### Calculated maximum gap near the Fermi level and distance to the site's neighbours for mercury-doped crystals

The numbers below are calculated, not measured. They give maximum gap near the Fermi level and distance to the site's neighbours for 7 mercury-doped crystals, from r2SCAN+D3(BJ)-ATM runs in the unnamed code.

| crystal | crystal structure | defect | max. gap near the Fermi level (eV) | mean distance to neighbours (Å) |
|---|---|---|---|---|
| ZnF2 | rutile | Hg-doped, cell of 48 atoms | 3.7 | 2.26 |
| ZnMoO4 | P2/c | Hg-doped, cell of 24 atoms | 2.2 | 2.28 |
| TiZnO3 | R-3 | Hg-doped, cell of 40 atoms | 3.3 | 2.31 |
| GaS | P6_3/mmc | Hg-doped, cell of 32 atoms | 1.6 | 2.53 |
| CdAg2SnSeS3 | Cm | Hg-doped, cell of 32 atoms | 0.3 | 2.60 |
| GaCuSe2 | I-42d | Hg-doped, cell of 32 atoms | 0.6 | 2.61 |
| CdSiAs2 | I-42d | Hg-doped, cell of 40 atoms | 1.1 | 2.64 |

Of all these crystals, Hg-doped ZnF2 has the largest maximum gap near the Fermi level and Hg-doped CdAg2SnSeS3 the smallest. The values are 3.7 eV and 0.3 eV. If you sort by maximum gap near the Fermi level, the distance to the site's neighbours mostly drops as you go. A larger maximum gap near the Fermi level tends to mean a smaller distance to the site's neighbours. Hg-doped CdAg2SnSeS3 and Hg-doped CdSiAs2 are a counterexample. With 1.1 eV against 0.3 eV, Hg-doped CdSiAs2 has the larger maximum gap near the Fermi level. But its distance to the site's neighbours is larger: 2.64 Å, against 2.60 Å for Hg-doped CdAg2SnSeS3. I split the table. The 3 crystals that contain zinc average 3.1 eV in maximum gap near the Fermi level. The remaining ones average 0.9 eV.